### The maximum atomic spin moment and maximum gap near the Fermi level of point defects in crystals that contain sulfur

This table covers 6 point defects in crystals that contain sulfur. Their maximum atomic spin moment and maximum gap near the Fermi level were obtained from calculations with HSE06@PBE in GPAW 26.7.0. All structures had been relaxed with PBE prior to the calculations reported here.

| crystal | crystal structure | defect | max. spin moment of an atom (μB) | max. gap near the Fermi level (eV) |
|---|---|---|---|---|
| CsGaS2 | C2/c | Ga vacancy, cell of 31 atoms | 0.20 | 2.8 |
| InPS4 | I-4 | In vacancy, cell of 29 atoms | 0.20 | 1.2 |
| GaInS3 | Cm | 25% Cd | 0.30 | 1.1 |
| GaIn3Se2S2 | Pm | Ge-doped, cell of 32 atoms | 0.13 | 1.1 |
| GaInSeS | – | Mg-doped, sheet, cell of 36 atoms | 0.15 | 1.1 |
| SnPS3 | – | Ga-doped, sheet, cell of 30 atoms | 0.22 | 0.8 |

No consistent trend connects the maximum atomic spin moment with the maximum gap near the Fermi level in this table. Of all entries, the largest maximum gap near the Fermi level belongs to the Ga vacancy in CsGaS2 (2.8 eV) and the smallest maximum gap near the Fermi level to Ga-doped SnPS3 (0.8 eV).